### Results for crystals of space group P4/mmm: bulk modulus, mean nearest-neighbour distance and density of states near the Fermi level

This memo collects calculated bulk modulus, mean nearest-neighbour distance and density of states near the Fermi level for 19 crystals of space group P4/mmm. The calculations were run with r2SCAN in the unnamed plane-wave code.

```
crystal    bulk modulus (GPa)  mean nearest-neighbour distance (Å)  DOS within 0.2 eV of the Fermi level (states/eV per atom)
NiIr3                  333.85                                 2.61                                                        1.0
TiWC2                  331.89                                 2.15                                                        0.4
TiVC2                  289.96                                 2.11                                                        0.4
HfV3N4                 288.38                                 2.03                                                        0.8
W2SiC                  258.03                                 2.35                                                        0.5
HfTi3C4                252.41                                 2.15                                                        0.1
TaAlPt2                232.81                                 2.68                                                        0.6
Mn4Co3Ni               192.93                                 2.47                                                        0.6
HfVB2                  192.27                                 2.27                                                        0.4
FeNiPd2                191.98                                 2.64                                                        0.6
VCu3                   173.11                                 2.51                                                        0.7
AgPt                   172.66                                 2.77                                                        0.5
Al5RhWMo               171.29                                 2.70                                                        0.7
Al4Ni3Ag               157.76                                 2.50                                                        0.3
NiCu2Ag                156.48                                 2.60                                                        0.5
CoNiSn2                135.73                                 2.70                                                        0.6
Ti2TaAl5               126.56                                 2.77                                                        0.5
CaMgHf2P4              103.46                                 2.67                                                        0.2
Al7Cd                   83.16                                 2.83                                                        0.4
```

The bulk modulus and the mean nearest-neighbour distance mostly move in opposite directions. A crystal with a higher bulk modulus usually has a smaller mean nearest-neighbour distance. Comparing NiIr3 with HfVB2 shows an exception. The bulk modulus of NiIr3 is higher (333.85 GPa against 192.27 GPa), while its mean nearest-neighbour distance is larger (2.61 Å against 2.27 Å). Another exception is TaAlPt2 compared with Al4Ni3Ag. The bulk modulus of TaAlPt2 is higher, at 232.81 GPa versus 157.76 GPa, but its mean nearest-neighbour distance (2.68 Å) is larger than that of Al4Ni3Ag (2.50 Å). Taking the 4 crystals that contain carbon as one group, their mean bulk modulus is 283.07 GPa. The remaining crystals have a mean of 180.83 GPa. The bulk modulus ranges from 83.16 GPa for Al7Cd to 333.85 GPa for NiIr3.